## Computed minimum optical phonon frequency and maximum zone-centre phonon frequency without LO shift across crystals that contain barium

The table below lists minimum optical phonon frequency and maximum zone-centre phonon frequency without LO shift for 16 crystals that contain barium, all calculated at the r2SCAN level with the unnamed code.

```
crystal,structure,min. optical phonon at Γ (cm⁻¹),"max. phonon at Γ, no LO shift (cm⁻¹)"
BaCdBiF,P4/nmm,35.0,214
BaPd2As2,P4/mmm,74.6,217
BaZrAg2Te4,Cmm2,27.4,238
BaAgSeF,P4/nmm,49.1,268
BaPtSi3,I4mm,117.6,349
Ba2HfO4,I4/mmm,86.2,544
BaSn2PbO6,Amm2,-26.0,702
Ba3Hf2PbO9,P4/mmm,66.5,727
Ba2ScRuO6,Fm-3m,121.4,758
BaLiScTeO6,F-43m,-312.0,768
BaW2O6,C2/m,82.9,769
Ba2TaBiO6,R-3,25.1,775
Ba2SrHf3O9,P4/mmm,41.6,788
Ba2TaInO6,Fm-3m,68.6,817
BaCaTi2O6,R3m,-117.0,822
BaInBO3F2,P-62c,72.0,1280
```

No clear connection between minimum optical phonon frequency and maximum zone-centre phonon frequency without LO shift appears in these results. For minimum optical phonon frequency, the range runs from -312.0 cm⁻¹ for BaLiScTeO6 up to 121.4 cm⁻¹ for Ba2ScRuO6.

As a reminder for reading the phonon table: a negative entry marks an imaginary frequency, which shows that the structure is not stable in this form.